**Computed band gaps of crystals that contain indium**

We calculated band gaps for 9 crystals that contain indium. The runs used G0W0@r2SCAN in VASP. Results are in the table. Before these calculations, the structures were relaxed with r2SCAN. Mean atomic mass is included for reference. It is derived from the formula alone.

```json
[
  {"crystal": "LiInS2", "structure": "I-42d", "band gap (eV)": 3.80, "mean atomic mass (u)": 46},
  {"crystal": "Sc2GaIn2N5", "structure": "R3m", "band gap (eV)": 1.98, "mean atomic mass (u)": 46},
  {"crystal": "AlGaIn2P4", "structure": "R3m", "band gap (eV)": 1.95, "mean atomic mass (u)": 56},
  {"crystal": "AlGa4In3P8", "structure": "Pm", "band gap (eV)": 1.85, "mean atomic mass (u)": 56},
  {"crystal": "Sc2In2BN5", "structure": "R3m", "band gap (eV)": 1.74, "mean atomic mass (u)": 40},
  {"crystal": "AlGaIn2N4", "structure": "R3m", "band gap (eV)": 1.44, "mean atomic mass (u)": 48},
  {"crystal": "AlGaIn2As4", "structure": "R3m", "band gap (eV)": 0.96, "mean atomic mass (u)": 78},
  {"crystal": "AlGa4In3As8", "structure": "Pm", "band gap (eV)": 0.76, "mean atomic mass (u)": 78},
  {"crystal": "GaIn6As7", "structure": "R3", "band gap (eV)": 0.38, "mean atomic mass (u)": 92}
]
```

In most cases, a higher mean atomic mass goes with a smaller band gap. AlGaIn2P4 and Sc2In2BN5 do not fit. With 56 u against 40 u, AlGaIn2P4 has the higher mean atomic mass. Its band gap, 1.95 eV, is nonetheless larger than that of Sc2In2BN5, 1.74 eV.

The calculations say nothing about whether all these crystals can be made. Some exist only on paper.